## Results for arsenic-doped crystals: distance to the site's neighbours, substitution energy and change in volume per atom

For 6 arsenic-doped crystals, the distance to the site's neighbours, substitution energy and change in volume per atom were calculated with PBE using Quantum ESPRESSO, and the table gives the results.

```
crystal	crystal structure	defect	mean distance to neighbours (Å)	substitution energy (eV)	change in volume (%)
Ti4GeC3	P-43m	As-doped, cell of 32 atoms	2.44	-1.8	-0.02
Si3Ge	P3	As-doped, cell of 36 atoms	2.48	0.4	0.03
InN	zinc blende	As-doped, cell of 32 atoms	2.53	0.7	3.96
CrAgSeS	R3m	As-doped, cell of 28 atoms	2.57	1.0	-0.56
In2TeC	R3m	As-doped, cell of 28 atoms	2.75	-2.8	4.16
Sn5Se3S2	C2/m	As-doped, cell of 30 atoms	2.91	1.0	-0.25
```

The largest change in volume per atom in the table belongs to As-doped In2TeC, at 4.16 %, and the smallest to As-doped CrAgSeS, at −0.56 %. In most pairs, the crystal with the larger change in volume per atom has the lower substitution energy. The tendency fails for As-doped InN and As-doped Ti4GeC3. Although As-doped InN has the larger change in volume per atom, 3.96 % against −0.02 %, its substitution energy of 0.7 eV is higher than the −1.8 eV of As-doped Ti4GeC3.